## Results for boron-doped crystals: change in volume per atom, distance to the site's neighbours and maximum gap near the Fermi level

Here are the change in volume per atom, distance to the site's neighbours and maximum gap near the Fermi level I got for 12 boron-doped crystals. All values were calculated in the unnamed plane-wave code with PBEsol.

| crystal | crystal structure | defect | change in volume (%) | mean distance to neighbours (Å) | max. gap near the Fermi level (eV) |
|---|---|---|---|---|---|
| TiSiO4 | C2 | B-doped, cell of 36 atoms | -5.14 | 1.4531 | 3.6 |
| Ge3N4 | P31c | B-doped, cell of 28 atoms | -4.19 | 1.6023 | 2.4 |
| Sc2Ge2O7 | C2/m | B-doped, cell of 33 atoms | -3.26 | 1.4937 | 3.7 |
| Si3Ge4Sn | I2_12_12_1 | B-doped, cell of 32 atoms | -2.71 | 2.1197 | 0.2 |
| AgCSN | C2/c | B-doped, cell of 32 atoms | -1.61 | 1.2734 | 2.2 |
| BeSnAsP | Cc | B-doped, cell of 32 atoms | -1.42 | 2.0546 | 0.3 |
| ZrHfSi2O8 | I-4m2 | B-doped, cell of 48 atoms | -1.26 | 1.4851 | 4.4 |
| GeS2 | Fdd2 | B-doped, cell of 36 atoms | -1.17 | 1.9187 | 2.1 |
| CuCSN | R3m | B-doped, cell of 52 atoms | -0.27 | 1.2667 | 2.0 |
| Ge2SnC3 | Cc | B-doped, cell of 36 atoms | 0.87 | 2.0841 | 1.2 |
| Si3SnC4 | P3m1 | B-doped, −1.5% biaxial strain in the (0001) plane, cell of 32 atoms | 0.88 | 1.9431 | 0.9 |
| SiC | P6_3mc | B-doped, cell of 48 atoms | 0.90 | 1.9459 | 1.3 |

In terms of distance to the site's neighbours, B-doped Si3Ge4Sn was at the top with 2.1197 Å and B-doped CuCSN at the bottom with 1.2667 Å. There was a general tendency for a larger maximum gap near the Fermi level to go with a smaller distance to the site's neighbours. B-doped Sc2Ge2O7 and B-doped CuCSN did not fit this. The maximum gap near the Fermi level of B-doped Sc2Ge2O7 was larger (3.7 eV against 2.0 eV), but its distance to the site's neighbours was larger, 1.4937 Å against 1.2667 Å.